Calculations with PBE+D3(BJ) in GPAW were carried out for 8 sheets that contain tungsten, and the resulting work function and mean nearest-neighbour distance are collected in the table.

| crystal | form | work function (eV) | mean nearest-neighbour distance (Å) |
|---|---|---|---|
| TaWSe4 | single layer | 5.3 | 2.556 |
| WSe2 | single layer | 4.9 | 2.537 |
| WMoTe2S2 | 2 layers | 4.8 | 2.527 |
| WTeS | single layer | 4.4 | 2.524 |
| TaWSe2S2 | single layer | 5.5 | 2.477 |
| NbWSe2S2 | 2 layers | 5.7 | 2.462 |
| NbW2S6 | single layer | 5.8 | 2.416 |
| WTeC | 2 layers | 4.3 | 2.318 |

Of all entries, NbW2S6 has the largest work function, at 5.8 eV, while WTeC has the smallest work function, at 4.3 eV. In this set of crystals, mean nearest-neighbour distance and work function do not appear to be related in any clear way. The 3 crystals that contain tellurium have a mean work function of 4.5 eV. For the remaining crystals it is 5.4 eV.